# A table of band gaps for crystals that contain arsenic

This table gives calculated band gaps for 9 crystals that contain arsenic. The calculations used LDA and were run in PySCF. The structures come from an earlier relaxation with HSE06. The mean atomic mass is set by the formula alone, not by the calculations.

| crystal | band gap (eV) | mean atomic mass (u) |
|---|---|---|
| Cd4SiGe3As4P4 (P1) | 0.3 | 69.95 |
| AlInAs2 (P3m1) | 0.4 | 72.91 |
| CdSiAs2 (I-42d) | 0.5 | 72.58 |
| Cd2SiGeAs2P2 (P1) | 0.6 | 67.17 |
| ZnCdSi2As4 (I-4) | 0.7 | 66.71 |
| Cd4Si3GeAs4P4 (P1) | 0.8 | 64.38 |
| ZnSiAs2 (I-42d) | 1.0 | 60.83 |
| BAs (zinc blende) | 1.2 | 42.87 |
| Mg3AsN (Pm-3m) | 1.4 | 32.37 |

As a rule, a higher mean atomic mass comes with a smaller band gap here, with some exceptions. Compare AlInAs2 and Cd4SiGe3As4P4. The mean atomic mass is 72.91 u for AlInAs2 and 69.95 u for Cd4SiGe3As4P4, so AlInAs2 has the higher mean atomic mass. Still, its band gap of 0.4 eV is larger than the 0.3 eV of Cd4SiGe3As4P4. The mean band gap is 0.6 eV among the 5 crystals that contain cadmium and 1.0 eV among the others. The largest band gap belongs to Mg3AsN (1.4 eV), the smallest band gap to Cd4SiGe3As4P4 (0.3 eV).

These calculations do not show whether all of these crystals can be made. Some of them exist only on paper.